This report covers 8 point defects in crystals that contain silicon. Their change in volume per atom, distance to the site's neighbours and maximum gap near the Fermi level were obtained from PBE calculations carried out in Quantum ESPRESSO and are given in the following table.

```
crystal    crystal structure                                                              defect  change in volume (%)  mean distance to neighbours (Å)  max. gap near the Fermi level (eV)
HfSi2N4                   Cc                                                             12.5% O                   1.2                            1.756                                 1.4
Si3N4                  I-43d                                                            8.33% Al                   1.6                            1.871                                 3.9
Si5Ge7N16                 P1                                           C-doped, cell of 28 atoms                   1.2                            1.878                                 1.9
SiC                     Imm2                   12.5% N, +2.25% biaxial strain in the (110) plane                  −0.8                            1.961                                 0.6
Si11Ge                 P-4m2                                                             4.55% B                  −3.8                            2.082                                 0.4
SiO2                P4_2/mnm  P-doped, −3.6% biaxial strain in the (001) plane, cell of 24 atoms                   6.0                            2.082                                 1.5
SiGe                      Pm                                                            16.7% Sb                   4.6                            2.638                                 0.4
RuSi                   P2_13                                                            12.5% Re                   0.7                            2.723                                 0.2
```

In general, the larger the distance to the site's neighbours, the smaller the maximum gap near the Fermi level, with some exceptions. C-doped Si5Ge7N16 and HfSi2N4 with 12.5% O form an exception: the larger distance to the site's neighbours belongs to C-doped Si5Ge7N16 (1.878 Å, compared with 1.756 Å), whereas its maximum gap near the Fermi level (1.9 eV) is larger than that of HfSi2N4 with 12.5% O (1.4 eV).